Tabulated lattice parameter a and density of crystals of space group F-43m that contain osmium

Listed below are 8 crystals of space group F-43m that contain osmium together with their lattice parameter a and density, as calculated with PBEsol using GPAW. The mean atomic mass in the table is not a calculated result but follows directly from the chemical formula.

<table>
<tr><th>crystal</th><th>mean atomic mass (u)</th><th>a (Å)</th><th>density (g/cm³)</th></tr>
<tr><td>LaCeOs4</td><td>173.33</td><td>7.59</td><td>15.78</td></tr>
<tr><td>LuYAuOs</td><td>162.77</td><td>6.83</td><td>13.57</td></tr>
<tr><td>LuYAgOs</td><td>140.49</td><td>6.83</td><td>11.71</td></tr>
<tr><td>LuYCuOs</td><td>129.41</td><td>6.70</td><td>11.44</td></tr>
<tr><td>LuYZnOs</td><td>129.87</td><td>6.77</td><td>11.12</td></tr>
<tr><td>LuYMgOs</td><td>119.60</td><td>6.91</td><td>9.63</td></tr>
<tr><td>LaYMgOs</td><td>110.59</td><td>7.15</td><td>8.03</td></tr>
<tr><td>YMgScOs</td><td>87.10</td><td>6.80</td><td>7.36</td></tr>
</table>

The values in the table reveal no clear connection between mean atomic mass and lattice parameter a. Of the crystals in the table, 5 contain lutetium. Their mean lattice parameter a is 6.81 Å, against 7.18 Å for the others. The largest lattice parameter a in the table belongs to LaCeOs4 (7.59 Å), the smallest to LuYCuOs (6.70 Å).